**Table of band gap, electron affinity and ionisation energy for films with (11-20) faces**

We ran PBEsol+D3 calculations in SIESTA for 6 films with (11-20) faces. The table shows the resulting band gap, electron affinity and ionisation energy. All calculations start from structures relaxed with r2SCAN.

| crystal | crystal structure | film | band gap (eV) | electron affinity (eV) | ionisation energy (eV) |
|---|---|---|---|---|---|
| KBrO3(11-20) | R3m | 17.8 Å | 3.821 | 2.498 | 6.3 |
| Zn3Hg2SeS4(11-20) | R3m | 7.9 Å | 1.671 | 4.226 | 5.9 |
| Mg2Cd3Te5(11-20) | R3m | 9.2 Å | 1.925 | 3.623 | 5.5 |
| In2AsP(11-20) | R3m | 8.5 Å | 1.157 | 3.888 | 5.0 |
| MgCdAsCl(11-20) | P3m1 | 6.6 Å | 0.667 | 4.341 | 5.0 |
| GaInAs2(11-20) | R3m | 6.2 Å | 0.417 | 4.551 | 5.0 |

KBrO3(11-20) has the largest band gap here (3.821 eV). GaInAs2(11-20) has the smallest (0.417 eV). Where the band gap is larger, the electron affinity is usually smaller. An example against the trend: Zn3Hg2SeS4(11-20) has a band gap of 1.671 eV, In2AsP(11-20) one of 1.157 eV. The electron affinity of Zn3Hg2SeS4(11-20) is 4.226 eV, which is larger than 3.888 eV for In2AsP(11-20). The mean band gap is 0.747 eV for the 3 crystals that contain arsenic. It is 2.472 eV for all other entries.